## Computed values of formation energy, volume per atom, density of states near the Fermi level and density: crystals of space group P3m1

This table contains calculated formation energy, volume per atom, density of states near the Fermi level and density for 9 crystals of space group P3m1. Method: LDA. Program: VASP.

```
crystal     formation energy (eV/atom)  volume per atom (Å³)  DOS within 0.2 eV of the Fermi level (states/eV per atom)  density (g/cm³)
InCoNi                            0.05                12.939                                                      1.250              9.9
LuCoTeSe                         -0.84                18.947                                                      0.713              9.7
TaNbCrC3                         -0.35                 9.968                                                      0.590             10.0
TiVMoN3                          -1.40                 9.021                                                      0.492              7.3
SiSnAs2                           0.17                24.968                                                      0.411              4.9
HfSiSnC                           0.36                17.288                                                      0.389              8.1
TaSi3C4                          -0.05                11.098                                                      0.297              5.9
GaGe2SbTe5                       -0.12                26.716                                                      0.290              6.7
GaBSb2                            0.31                22.367                                                      0.100              6.0
```

The density is highest for TaNbCrC3 (10.0 g/cm³) and lowest for SiSnAs2 (4.9 g/cm³). A higher density mostly goes with a higher density of states near the Fermi level in this set. An exception is GaGe2SbTe5: its density is higher than that of SiSnAs2 (6.7 g/cm³ against 4.9 g/cm³), but its density of states near the Fermi level is lower (0.290 states/eV per atom against 0.411 states/eV per atom). For the 3 entries that contain silicon, the mean density is 6.3 g/cm³, compared with 8.3 g/cm³ for all other entries. Although InCoNi and TaNbCrC3 are close in density, at 9.9 g/cm³ and 10.0 g/cm³, they differ clearly in density of states near the Fermi level, at 1.250 states/eV per atom and 0.590 states/eV per atom.